## Density and effective hole mass of crystals that contain aluminium

Each of the 14 crystals that contain aluminium in the table was calculated with rSCAN using VASP 6.6.1, and the columns give their density and effective hole mass.

\begin{tabular}{lrrr}
\hline
crystal & structure & density (g/cm³) & hole mass (mₑ) \\
\hline
Al2GaInSb4 & R3m & 4.894 & 0.1 \\
Al2GaIn2Sb5 & Cm & 5.061 & 0.1 \\
AlGa2As3 & Imm2 & 4.740 & 0.2 \\
Al3InSb4 & R3m & 4.589 & 0.2 \\
GaAlAs2 & P-4m2 & 4.481 & 0.2 \\
Al4Sb3As & P-43m & 4.098 & 0.2 \\
AlGa2P3 & Imm2 & 3.537 & 0.3 \\
Al4As3P & Cm & 3.398 & 0.3 \\
Al2GaInP4 & R3m & 3.478 & 0.3 \\
AlGa2N3 & Imm2 & 5.225 & 0.5 \\
YAlO3 & cubic perovskite & 5.486 & 0.8 \\
Ca2TaAlO6 & P4/mmm & 5.534 & 1.2 \\
Al2Si2O7 & Fd-3m & 4.085 & 1.4 \\
Sc3Al2BN6 & P3m1 & 3.348 & 1.8 \\
\hline
\end{tabular}

Between the effective hole mass and the density there is no clear relation in this table. Taking the 3 crystals that contain phosphorus as one group and the rest as another, the mean density comes to 3.471 g/cm³ and 4.686 g/cm³.